## Calculated distance to the site's neighbours, change in volume per atom and maximum gap near the Fermi level across point defects in crystals that contain zinc

The values of distance to the site's neighbours, change in volume per atom and maximum gap near the Fermi level in the table come from r2SCAN calculations in the unnamed code on 11 point defects in crystals that contain zinc.

```
crystal,crystal structure,defect,mean distance to neighbours (Å),change in volume (%),max. gap near the Fermi level (eV)
HgZnTe2,R3m,"Al-doped, cell of 28 atoms",2.69,1.6,0.285
Cu2ZnSnSe4,I-4,"Lu-doped, cell of 32 atoms",2.66,0.5,0.372
MgZn2Hg2Te5,I-4m2,"Au-doped, cell of 50 atoms",2.74,-0.6,0.645
ZnCu2SiSe4,Pmn2_1,25% Cd,2.64,1.5,0.884
ZnAg2SiTe4,I-4,"Sb-doped, cell of 40 atoms",2.64,-0.2,0.942
ZnTe,wurtzite,"Pd-doped, cell of 36 atoms",2.64,-0.4,1.408
ZnSiP2,I-42d,"B-doped, cell of 32 atoms",2.03,-2.7,1.527
MgZn5O6,Cm,"Al-doped, cell of 36 atoms",1.79,0.0,1.628
MgZn2O3,Pmm2,"Y-doped, cell of 48 atoms",2.14,2.5,1.739
MgZnO2,Pmc2_1,25% Ga,1.91,1.9,2.273
Mg3ZnO4,Pm-3m,"Ga-doped, cell of 32 atoms",2.13,2.0,2.474
```

A larger distance to the site's neighbours tends to go with a smaller maximum gap near the Fermi level in this set. One exception involves Ga-doped Mg3ZnO4 and Al-doped MgZn5O6. The distance to the site's neighbours of Ga-doped Mg3ZnO4 is larger (2.13 Å against 1.79 Å), but its maximum gap near the Fermi level is larger (2.474 eV against 1.628 eV). Compare Lu-doped Cu2ZnSnSe4 and Pd-doped ZnTe: the distance to the site's neighbours is almost equal (2.66 Å, 2.64 Å), whereas the maximum gap near the Fermi level differs clearly (0.372 eV, 1.408 eV). The maximum gap near the Fermi level ranges from 0.285 eV for Al-doped HgZnTe2 to 2.474 eV for Ga-doped Mg3ZnO4.